## Films that contain hafnium, electron affinity and minimum direct gap from calculation

Table contents: electron affinity and minimum direct gap of 7 films that contain hafnium, from r2SCAN calculations performed with VASP 6.6.1. Input structures were relaxed with PBEsol in a separate step.

| crystal | crystal structure | film | electron affinity (eV) | minimum direct gap (eV) |
|---|---|---|---|---|
| HfPt2TeSe5(010) | Cm | 3.8 Å | 4.99 | 0.632 |
| Hf5S2O8(100) | – | 12 Å, S at the surface | 4.94 | 1.937 |
| Hf2WO6(010) | – | 8 Å, W at the surface | 3.74 | 2.035 |
| HfTeO(11-20) | P3m1 | 3.5 Å | 3.74 | 2.434 |
| Hf2SeO3(001) | – | 10 Å, Se at the surface | 3.96 | 2.573 |
| La2MgHfSO5(11-20) | – | 11 Å, S at the surface | 3.75 | 3.521 |
| SrHfO3(100) | I4/mcm | 5.7 Å | 1.31 | 4.383 |

The data show a general trend of electron affinity falling with increasing minimum direct gap. Hf2SeO3(001) deviates from this trend: its minimum direct gap (2.573 eV) exceeds that of Hf2WO6(010) (2.035 eV), yet its electron affinity (3.96 eV) is larger than that of Hf2WO6(010) (3.74 eV). The minimum direct gap ranges from 0.632 eV for HfPt2TeSe5(010) to 4.383 eV for SrHfO3(100).